We report the linear thermal expansion coefficient at 300 K and transverse speed of sound of 14 crystals of space group I-42m, calculated at the PET-OMAD-S level with UPET.

| crystal | linear thermal expansion at 300 K (×10⁻⁶/K) | transverse speed of sound (km/s) |
|---|---|---|
| Al3InP4 | 2.8 | 3.51 |
| Al3GaSb4 | 3.4 | 2.51 |
| AlGa2InP4 | 4.1 | 3.12 |
| In4AsP3 | 4.2 | 2.46 |
| AlIn3As4 | 4.4 | 2.25 |
| Ga3InP4 | 4.8 | 2.98 |
| ZnAg2SnS4 | 5.0 | 2.00 |
| Cu2HgSiSe4 | 6.8 | 1.90 |
| Cu2HgSiS4 | 7.0 | 2.27 |
| In4SbP3 | 7.4 | 2.33 |
| Cu2ZnSnS4 | 7.4 | 2.43 |
| K2HgSnTe4 | 26.6 | 1.24 |
| Na4MgZn3As4 | 26.8 | 2.30 |
| Rb3VO8 | 35.4 | 1.98 |

In this set, the transverse speed of sound spans 1.24 km/s (K2HgSnTe4) to 3.51 km/s (Al3InP4). Crystals with a higher transverse speed of sound tend to have a smaller linear thermal expansion coefficient at 300 K. Na4MgZn3As4 and Cu2HgSiSe4 go against this trend: Na4MgZn3As4 has the higher transverse speed of sound of the two (2.30 km/s against 1.90 km/s), yet its linear thermal expansion coefficient at 300 K is larger (26.8 ×10⁻⁶/K against 6.8 ×10⁻⁶/K). Cu2HgSiS4 and Na4MgZn3As4 are close in transverse speed of sound (2.27 km/s, 2.30 km/s) yet far apart in linear thermal expansion coefficient at 300 K (7.0 ×10⁻⁶/K, 26.8 ×10⁻⁶/K). The mean transverse speed of sound comes to 2.88 km/s across the 5 crystals that contain phosphorus, and to 2.10 km/s across the others.